# Crystals of space group R-3m that contain oxygen: minimum direct gaps

Calculations with r2SCAN, performed in GPAW, provide the minimum direct gaps of 20 crystals of space group R-3m that contain oxygen, which are shown in the table. Structural relaxation was done separately, with PBEsol, before the properties were calculated. The mean atomic mass is derived from the composition given by the formula, not from any calculation.

| crystal | minimum direct gap (eV) | mean atomic mass (u) |
|---|---|---|
| RbTlO2 | 1.5 | 80.5 |
| KTlO2 | 1.5 | 68.9 |
| RbLaO2 | 3.8 | 64.1 |
| Ag2Ge2O3 | 1.2 | 58.4 |
| KLaO2 | 4.2 | 52.5 |
| RbYO2 | 4.3 | 51.6 |
| CuRhO2 | 1.5 | 49.6 |
| ScAgO2 | 3.1 | 46.2 |
| NaInO2 | 2.8 | 42.5 |
| NaRhO2 | 1.9 | 39.5 |
| Li2Co3BiO8 | 1.2 | 37.7 |
| Li2TaCo3O8 | 1.8 | 35.7 |
| CuScO2 | 2.5 | 35.1 |
| MgGeO2 | 1.9 | 32.2 |
| Li2Co3SbO8 | 1.6 | 31.5 |
| Li2NbCo3O8 | 1.6 | 29.4 |
| NaCoO2 | 1.9 | 28.5 |
| Li2VCo3O8 | 0.6 | 26.4 |
| CaMgO2 | 5.3 | 24.1 |
| Li7AgO4 | 3.1 | 18.4 |

In this table, the mean atomic mass and the minimum direct gap show no clear relation to each other. Averaged over the 6 crystals that contain cobalt, the minimum direct gap is 1.4 eV. For the remaining crystals the mean is 2.8 eV.